Table of density of states near the Fermi level and volume per atom for crystals that contain antimony

We ran TPSS calculations in VASP for 10 crystals that contain antimony. The table shows the resulting density of states near the Fermi level and volume per atom. The column with mean atomic mass is not a result of the calculations. It follows directly from the formula.

```
crystal     structure  mean atomic mass (u)  DOS within 0.2 eV of the Fermi level (states/eV per atom)  volume per atom (Å³)
ZrRuSb   half-Heusler                   105                                                       1.38                  20.9
NiSb         P6_3/mmc                    90                                                       0.70                  20.8
BaSb2          P6/mmm                   127                                                       0.56                  36.1
Nb3Sb           Pm-3n                   100                                                       0.54                  18.5
NiSb        NiAs type                    90                                                       0.51                  17.1
TlSb2          P6/mmm                   149                                                       0.50                  28.7
BiSb      zinc blende                   165                                                       0.48                  45.2
YSb         rock salt                   105                                                       0.14                  29.7
GaBSb2            R3m                    81                                                       0.05                  23.6
GaBSbAs          Pmm2                    69                                                       0.05                  20.8
```

As a rule, a larger volume per atom comes with a higher mean atomic mass. There may be exceptions. Not all crystals follow it. GaBSb2 has a larger volume per atom than Nb3Sb, 23.6 Å³ versus 18.5 Å³. Its mean atomic mass, however, is lower: 81 u versus 100 u. Likewise, GaBSbAs does not follow the trend when set against NiSb (NiAs type). Its volume per atom is larger (20.8 Å³ versus 17.1 Å³). But its mean atomic mass is lower (69 u versus 90 u). The volume per atom is largest for BiSb (45.2 Å³) and smallest for NiSb (NiAs type) (17.1 Å³).